The table below lists the elastic constant C13, mean nearest-neighbour distance and lattice parameter c of 8 crystals of space group I-42d that contain arsenic, all calculated with SevenNet-0 in SevenNet.

```
crystal  C13 (GPa)  mean nearest-neighbour distance (Å)    c (Å)
GaInAs2       37.2                                 2.55  11.8643
CdGeAs2       42.1                                 2.54  11.3985
MgGeAs2       39.8                                 2.51  11.2898
ZnGeAs2       48.6                                 2.48  11.3598
GaAlAs2       47.9                                 2.48  11.4799
CdSiAs2       48.5                                 2.47  11.0838
MgSiAs2       47.2                                 2.45  11.0563
GaBAs2        64.4                                 2.20  10.1779
```

The elastic constant C13 ranges from 37.2 GPa for GaInAs2 to 64.4 GPa for GaBAs2. In these crystals, a larger mean nearest-neighbour distance generally goes along with a lower elastic constant C13. Comparing ZnGeAs2 with MgSiAs2 shows a departure from the tendency: ZnGeAs2 has the larger mean nearest-neighbour distance (2.48 Å versus 2.45 Å) but the higher elastic constant C13 (48.6 GPa versus 47.2 GPa).